## A table of volume per atom and density for crystals that contain lead

What follows is a table of 12 crystals that contain lead together with their volume per atom and density. The values are not measured but calculated, using GFN1-xTB as implemented in tblite. Unlike the other columns, the mean atomic mass requires no calculation of this kind, since it is fixed by the formula alone.

```
crystal      structure  volume per atom (Å³)  density (g/cm³)  mean atomic mass (u)
Si3PbC4           P3m1                 12.61             5.59                    42
Si4PbC5           P3m1                 12.32             5.12                    38
Si5PbC6           P3m1                 12.16             4.78                    35
Si3Ge8Sn2Pb         Cm                 25.67             5.13                    79
Ge7Pb             Amm2                 26.34             5.64                    89
Si16Ge2SnPb         Pm                 23.43             3.26                    46
Ge7Pb             P3m1                 26.18             5.67                    89
Si4Ge4Sn3Pb         Cm                 26.53             5.04                    81
Si4Ge6SnPb          P1                 25.13             4.81                    73
Si3Ge5SnPb          P1                 25.42             5.05                    77
Si3GePbC5          R3m                 12.51             5.63                    42
Ge9Pb             Imm2                 25.73             5.56                    86
```

The volumes per atom range from 12.16 Å³ for Si5PbC6 up to 26.53 Å³ for Si4Ge4Sn3Pb. A tendency can be seen between the two properties, in that a higher mean atomic mass usually comes with a larger volume per atom. The tendency does not hold everywhere. Compared with Si4Ge4Sn3Pb, Ge7Pb (P3m1) has the higher mean atomic mass (89 u against 81 u) but a volume per atom that is smaller, 26.18 Å³ against 26.53 Å³.